Calculations with PBE+U in VASP give the band gap on the k-point mesh and volume per atom for the 12 crystals of four elements in the table below. A gap below 0.1 eV counts as zero.

```
crystal	structure	gap on the k-point mesh (eV)	volume per atom (Å³)
Na4FeCu3F12	Amm2	0.00	13.46
TlNiO2F2	P2_1/m	0.00	12.31
SrMnCuF6	P-31c	0.00	15.23
EuSc2PdSi3	Pnma	0.00	19.27
Sr2GdMn3O7	Pmmm	0.00	14.02
Sr5TaCo2O10	P1	0.31	15.32
KVCrO5	Pmn2_1	0.50	15.45
YV2AgO6	Pmn2_1	0.67	11.35
CoAuAsO4	P2_1/c	1.20	17.04
Cr4FePbO8	I-4m2	1.54	12.20
Rb2CoSe2O6	C2/m	3.12	16.60
Sr4Mg3FeF16	Cm	3.57	14.15
```

Take TlNiO2F2 and Cr4FePbO8: their volumes per atom (12.31 Å³ and 12.20 Å³) are close, while their band gaps on the k-point mesh (0.00 eV and 1.54 eV) are clearly apart. If we sort the crystals by volume per atom, their band gap on the k-point mesh follows no clear pattern.